Each row of the table belongs to one of 9 films with (010) faces and gives surface energy, mean nearest-neighbour distance and work function, calculated with PBEsol in the unnamed code.

```
crystal        crystal structure    film  surface energy (J/m²)  mean nearest-neighbour distance (Å)  work function (eV)
TiVO4(010)                    Pc  13.7 Å                  0.688                                1.836                 5.5
CuGe2As3(010)                 Cc  11.9 Å                  0.727                                2.351                 4.6
CoCuAg2(010)                C2/m   4.0 Å                  1.444                                2.505                 4.4
NiGe(010)                   Pnma   8.6 Å                  1.746                                2.310                 4.8
Al2CuRh(010)                C2/m   4.3 Å                  1.912                                2.504                 4.3
TaNbAl6(010)                C2/m   5.7 Å                  2.202                                2.693                 4.4
TaWMo3(010)                   Cm   8.9 Å                  3.193                                2.655                 4.7
Ta3CN2(010)                   Cm   4.4 Å                  3.359                                2.088                 4.2
TiNbB2(010)                 Amm2   4.9 Å                  3.859                                2.030                 4.0
```

- As a rule, a higher surface energy goes with a smaller work function in this table.
- Compare TaWMo3(010) with CoCuAg2(010): TaWMo3(010) has the higher surface energy, 3.193 J/m² against 1.444 J/m², and still its work function (4.7 eV) is larger than that of CoCuAg2(010) (4.4 eV).
- Likewise, NiGe(010) has a higher surface energy than CuGe2As3(010) (1.746 J/m² vs. 0.727 J/m²), and still the work function of NiGe(010), 4.8 eV, is larger than that of CuGe2As3(010), 4.6 eV.
- TiVO4(010) shows the largest work function here (5.5 eV), TiNbB2(010) the smallest (4.0 eV).